This report covers 14 crystals that contain tungsten. Their maximum atomic spin moments were obtained from PBE calculations carried out in Quantum ESPRESSO and are given in the following table. The mean atomic mass is included for reference. It is obtained from the formula and does not depend on the calculations.

| crystal | max. spin moment of an atom (μB) | mean atomic mass (u) |
|---|---|---|
| HfTi2WO8 (P-4m2) | 0.330 | 48.84 |
| Ti2TaCo8W (P3m1) | 1.100 | 77.67 |
| Ta3CoW2Mo3 (R3) | 1.399 | 139.70 |
| CrWCN (R3m) | 1.159 | 65.46 |
| CrWSiN (Pmm2) | 0.297 | 69.48 |
| FeWO4 (P2/c) | 3.404 | 50.61 |
| Nb2VWO8 (Pmmm) | 1.362 | 45.72 |
| MnCo2WP2 (Pmn2_1) | 2.830 | 69.77 |
| CrWO4 (Cmmm) | 2.285 | 49.97 |
| MnCo4W3P4 (Pm) | 2.891 | 80.51 |
| IrWO5 (Amm2) | 0.000 | 65.15 |
| RuWCN (Pmm2) | 0.284 | 77.73 |
| Ta4Co2WMo (P4/mmm) | 1.140 | 140.18 |
| TiV2WO8 (Pm) | 1.234 | 38.47 |

The largest maximum atomic spin moment in the table belongs to FeWO4 (3.404 μB), the smallest to IrWO5 (0.000 μB). A comparison of maximum atomic spin moment and mean atomic mass across the table reveals no clear trend. For the 3 entries that contain nitrogen, the mean maximum atomic spin moment amounts to 0.580 μB, as against 1.634 μB for the remainder. An almost identical maximum atomic spin moment, 1.159 μB for CrWCN and 1.140 μB for Ta4Co2WMo, does not lead to a similar mean atomic mass. The values are 65.46 u and 140.18 u. The present calculations do not address whether all of these crystals can be made. Certain of them exist only on paper.